**Overview of the calculated net spin moment per atom and energy above the bulk of sheets that contain sulfur**

The table lists the calculated net spin moment per atom and energy above the bulk of 9 sheets that contain sulfur. All values were obtained with PBE+D3(BJ) in GPAW 26.7.0.

| crystal | form | net moment per atom (μB) | energy above the bulk (J/m²) |
|---|---|---|---|
| VSn4S10 | single layer | 0.07 | 0.35 |
| VSeS | single layer | 0.32 | 0.57 |
| VMo2Se2S4 | 2 layers | 0.05 | 0.63 |
| VPtSe3S | 2 layers | 0.16 | 0.63 |
| NiPS3 | 2 layers | 0.39 | 0.39 |
| VSnSeS3 | 2 layers | 0.14 | 0.41 |
| Hf2VSe2S4 | single layer | 0.12 | 0.46 |
| NbCrS4 | 2 layers | 0.13 | 0.58 |
| CoSO | single layer | 0.33 | 0.58 |

Of the crystals listed, NiPS3 has the largest net spin moment per atom (0.39 μB) and VMo2Se2S4 the smallest net spin moment per atom (0.05 μB). No clear relation between the net spin moment per atom and the energy above the bulk is apparent in this table. Averaged over the 6 crystals that contain vanadium, the net spin moment per atom is 0.14 μB. For the other crystals, the average is 0.28 μB.